Table of computed elastic constant C33, volume per atom, Debye temperature and Young's modulus for crystals that contain zirconium

This table collects the calculated elastic constant C33, volume per atom, Debye temperature and Young's modulus of 18 crystals that contain zirconium. UPET serves for all calculations, which use PET-OMAD-S.

| crystal | structure | C33 (GPa) | volume per atom (Å³) | elastic Debye temperature (K) | Young's modulus (GPa) |
|---|---|---|---|---|---|
| ZrHfRu2Sb2 | R3m | 167.08 | 20.364 | 202 | 73.2 |
| Zr2AlRh4Pb | R-3m | 180.50 | 16.453 | 216 | 78.0 |
| Zr4AgAu | P4/mmm | 121.87 | 20.527 | 217 | 77.9 |
| Zr3Pd5 | P4/mmm | 244.98 | 17.120 | 265 | 110.9 |
| ZrHfC | R3m | 219.10 | 16.547 | 268 | 106.2 |
| ZrAg | P4/nmm | 155.26 | 19.358 | 285 | 119.0 |
| ZrOs2 | P6_3/mmc | 357.37 | 16.453 | 288 | 207.6 |
| ZrH2 | I4/mmm | 135.31 | 8.927 | 323 | 64.3 |
| Mg2ZrTiS6 | R3 | 113.43 | 19.653 | 381 | 80.8 |
| Zr3CN | R3m | 292.85 | 14.744 | 478 | 214.0 |
| ZrTiSi2 | P-6m2 | 189.94 | 17.483 | 481 | 167.3 |
| ZrHf2C3 | P-3m1 | 394.56 | 12.405 | 538 | 376.5 |
| Zr3Hf3RuN7 | I4mm | 520.89 | 11.352 | 541 | 358.7 |
| ZrHfN2 | P-6m2 | 458.05 | 11.532 | 545 | 369.8 |
| ZrTaN2 | P-6 | 555.84 | 11.853 | 551 | 380.6 |
| ZrHfNbN3 | P3m1 | 384.69 | 11.217 | 555 | 357.1 |
| Zr2TiC3 | I4/mmm | 491.07 | 11.869 | 716 | 371.2 |
| Y3ZrB8 | P6/mmm | 336.05 | 11.334 | 788 | 363.2 |

The largest volume per atom belongs to Zr4AgAu (20.527 Å³) and the smallest volume per atom to ZrH2 (8.927 Å³). The volume per atom and the Debye temperature run in opposite directions: where the volume per atom is larger, the Debye temperature is usually lower. One exception is Zr2TiC3: its volume per atom is larger than that of ZrH2 (11.869 Å³ against 8.927 Å³), yet its Debye temperature is higher (716 K against 323 K). The trend also fails for Mg2ZrTiS6 relative to Zr2AlRh4Pb. For Mg2ZrTiS6 we obtain a volume per atom of 19.653 Å³ and a Debye temperature of 381 K, and for Zr2AlRh4Pb the values are 16.453 Å³ and 216 K. Thus Mg2ZrTiS6 has the larger volume per atom but the higher Debye temperature. The Debye temperature separates ZrHfN2 (545 K) from Y3ZrB8 (788 K), even though their volume per atom nearly matches (11.532 Å³ and 11.334 Å³).